**Point defects in crystals that contain tantalum and their outward shift of the neighbours, defect formation energy and maximum gap near the Fermi level**

For 10 point defects in crystals that contain tantalum, the outward shift of the neighbours, defect formation energy and maximum gap near the Fermi level were calculated with PBEsol. The program used was VASP 6.6.1. The table below shows the results.

| crystal | crystal structure | defect | mean outward shift of neighbours (Å) | defect formation energy (eV) | max. gap near the Fermi level (eV) |
|---|---|---|---|---|---|
| NaLiTaNbO6 | C2 | O vacancy (site 2 of 3), cell of 29 atoms | 0.0 | 5.795 | 2.70 |
| LaTaO4 | Cmc2_1 | O vacancy (site 2 of 4), cell of 23 atoms | −0.1 | 6.468 | 2.74 |
| LuScTa2O8 | C2 | O vacancy (site 1 of 4), cell of 23 atoms | 0.0 | 5.932 | 2.35 |
| Y2TaNbO8 | P2 | Ta-on-Y antisite (site 2 of 2), cell of 24 atoms | −0.2 | 5.492 | 3.10 |
| Li3TaO4 | I-43m | O vacancy (next to 5 Li and 1 Ta), cell of 31 atoms | 0.1 | 6.780 | 3.15 |
| LiTaO3 | R3c | Ta-on-Li antisite, cell of 40 atoms | 0.0 | 3.763 | 2.68 |
| LiTa2AgO6 | R3 | Ag-on-Li antisite, cell of 40 atoms | 0.1 | 3.723 | 1.88 |
| TaNbAg2O6 | R-3 | Ta-on-Nb antisite, cell of 40 atoms | 0.0 | −0.610 | 1.42 |
| Ta2O5 | C2/c | O vacancy (site 3 of 3), cell of 27 atoms | 0.0 | 2.368 | 2.05 |
| TaInO4 | P2/c | In-on-Ta antisite, cell of 24 atoms | 0.1 | 9.242 | 3.42 |

The defect formation energy is highest for the In-on-Ta antisite in TaInO4, at 9.242 eV, and lowest for the Ta-on-Nb antisite in TaNbAg2O6, at −0.610 eV. The maximum gap near the Fermi level and the defect formation energy tend to rise together: a larger maximum gap near the Fermi level usually goes with a higher defect formation energy. The Ta-on-Y antisite in Y2TaNbO8 and the O vacancy in LuScTa2O8 do not follow this tendency. The Ta-on-Y antisite in Y2TaNbO8 has the larger maximum gap near the Fermi level (3.10 eV against 2.35 eV), but its defect formation energy is lower (5.492 eV against 5.932 eV).

All defects here carry no charge. Their energies refer to atoms exchanged with the pure elements.